The table lists 14 crystals that contain aluminium with their minimum direct gap, effective hole mass and effective electron mass. We calculated these values with PBE, using GPAW. Structural relaxation preceded these calculations and used PBEsol. The calculations do not produce the mean atomic mass. We obtain it from the formula of each crystal.

```
crystal,minimum direct gap (eV),hole mass (mₑ),mean atomic mass (u),electron mass (mₑ)
AlGaIn2Te6 (P1),0.62,0.315,109,0.155
ScAl2InSb4 (Pmm2),0.87,0.315,88,0.607
Al3InCd2Se8 (C2),1.75,0.389,75,0.171
Al3InSbAs3 (Ima2),0.64,0.204,68,0.088
Al2In3SbP4 (Cm),0.85,0.323,64,0.099
AlCd2AgS4 (Pmn2_1),1.50,0.590,61,0.176
AlGa2As2P (Cm),1.37,0.185,58,0.093
AlAgAs2P2 (C2),1.25,0.553,58,0.249
Lu2AlGaO6 (C2/m),3.72,2.190,54,0.385
BaHfAl2O6 (R32),3.30,1.084,47,0.547
LuYAl2O6 (R32),5.42,0.914,41,1.470
LaScAl2O6 (Fm-3m),1.81,0.715,33,0.746
Li3AlGa2O6 (C2/m),4.76,1.554,24,0.456
AlHO2 (Pmn2_1),6.15,0.909,15,0.390
```

We observe an inverse trend between the minimum direct gap and the mean atomic mass. Exceptions may occur. Al3InCd2Se8 and AlAgAs2P2 form an exception. Al3InCd2Se8 leads in minimum direct gap, with 1.75 eV against 1.25 eV. Its mean atomic mass is higher nonetheless, with 75 u against 58 u. The mean minimum direct gap is 4.19 eV over the 6 crystals that contain oxygen. It is 1.11 eV over the remaining crystals.